## Crystals that contain magnesium: effective hole mass and longitudinal speed of sound

For 7 crystals that contain magnesium, the table gives the effective hole mass and longitudinal speed of sound as calculated with vdW-DF-cx in SIESTA 5.4.2.

```
crystal        structure  hole mass (mₑ)  longitudinal speed of sound (km/s)
MgCdGe2P4            I-4            0.22                                 5.3
CaMgGe      half-Heusler            1.02                                 5.2
MgZn4Se2S3           R3m            0.37                                 4.8
Mg3Te2Se            Immm            0.53                                 4.8
MgTe           rock salt            0.30                                 4.4
SrMgGe      half-Heusler            1.84                                 4.1
MgHgS2               R3m            0.27                                 3.9
```

At 5.3 km/s, the longitudinal speed of sound of MgCdGe2P4 is the highest in the table. At 3.9 km/s, that of MgHgS2 is the lowest. No clear trend connects longitudinal speed of sound with effective hole mass in this table.